For 8 crystals of space group P3m1 that contain iridium, the table gives the lattice parameter a and formation energy as calculated with LDA. The calculations were run in VASP.

```
crystal     a (Å)  formation energy (eV/atom)
Cu11Ag3Ir2   2.63                       0.129
CoNiCuIr     2.58                       0.113
CoIrRu       2.63                       0.095
CoCuRhIr     2.63                       0.084
CoPtIr       2.67                       0.043
Pt2RhIr      2.71                       0.033
Al2RhIr      2.80                      −0.333
Ni2PtIrSi2   3.88                      −0.531
```

In this table, a higher formation energy mostly goes along with a smaller lattice parameter a. One exception is Cu11Ag3Ir2 compared with CoNiCuIr: its formation energy is higher, 0.129 eV/atom against 0.113 eV/atom, but its lattice parameter a of 2.63 Å is larger than the 2.58 Å of CoNiCuIr. The lattice parameter a ranges from 2.58 Å for CoNiCuIr to 3.88 Å for Ni2PtIrSi2.